For 9 crystals of space group Pm-3n, the densities of states near the Fermi level were computed with PBE using CP2K, and the results are given in the table. The geometries come from an earlier relaxation with PBEsol. As a quantity determined by the formula, the mean atomic mass is not among the calculated results.

| crystal | DOS within 0.2 eV of the Fermi level (states/eV per atom) | mean atomic mass (u) |
|---|---|---|
| W | 0.297 | 183.8 |
| Ta3Ag | 1.448 | 162.7 |
| GaMo3 | 0.450 | 89.4 |
| V3Sn | 1.483 | 67.9 |
| AlMo3 | 0.415 | 78.7 |
| V3Ge | 1.505 | 56.4 |
| Ti3Sb | 1.616 | 66.3 |
| Nb3Au | 1.393 | 118.9 |
| Nb3Pt | 1.218 | 118.4 |

Values of the density of states near the Fermi level extend from 1.616 states/eV per atom in the case of Ti3Sb to 0.297 states/eV per atom in the case of W. Crystals with a higher density of states near the Fermi level generally have a lower mean atomic mass. Compared with AlMo3, Ta3Ag has a higher density of states near the Fermi level (1.448 states/eV per atom versus 0.415 states/eV per atom) but a higher mean atomic mass (162.7 u versus 78.7 u), contrary to the general pattern.